# Distance to the site's neighbours and change in volume per atom for a set of point defects in crystals that contain oxygen

Listed here are distance to the site's neighbours and change in volume per atom for 12 point defects in crystals that contain oxygen. They were obtained from calculations with MACE 0.3.16 at the MACE-MPA-0 level.

```
crystal     crystal structure                      defect  mean distance to neighbours (Å)  change in volume (%)
MgZn3O4                    Cm  Al-doped, cell of 32 atoms                            1.814                 -0.47
Sr2CuTeO6                I4/m                     16.7% N                            1.894                 -0.51
IrO2                     Pa-3                      25% Al                            1.965                 -3.91
TiO2                     Pbca  Sb-doped, cell of 48 atoms                            2.012                  1.14
TiWO5                  Pmn2_1                        5% F                            2.068                  1.09
ZrHfO4                   P2_1                     12.5% N                            2.110                  0.91
ScAuO2                   R-3m  Sn-doped, cell of 28 atoms                            2.115                  0.52
ScAl2InO6                  R3  Cd-doped, cell of 40 atoms                            2.258                  5.49
Al2O3                     R3m   P-doped, cell of 35 atoms                            2.263                  6.61
CeZr3O8                  Amm2  In-doped, cell of 24 atoms                            2.358                  1.94
LiTi2O4                spinel                    12.5% Cl                            2.474                  7.04
Ba3HfTi2O9               Pmm2  Cl-doped, cell of 30 atoms                            2.499                  5.93
```

The change in volume per atom ranges from -3.91 % for IrO2 with 25% Al to 7.04 % for LiTi2O4 with 12.5% Cl. There is a tendency for the distance to the site's neighbours to be larger in crystals whose change in volume per atom is larger, with some exceptions. A counterexample is Sb-doped TiO2 against Sn-doped ScAuO2: its change in volume per atom is larger (1.14 % against 0.52 %), but its distance to the site's neighbours of 2.012 Å is smaller than the 2.115 Å of Sn-doped ScAuO2.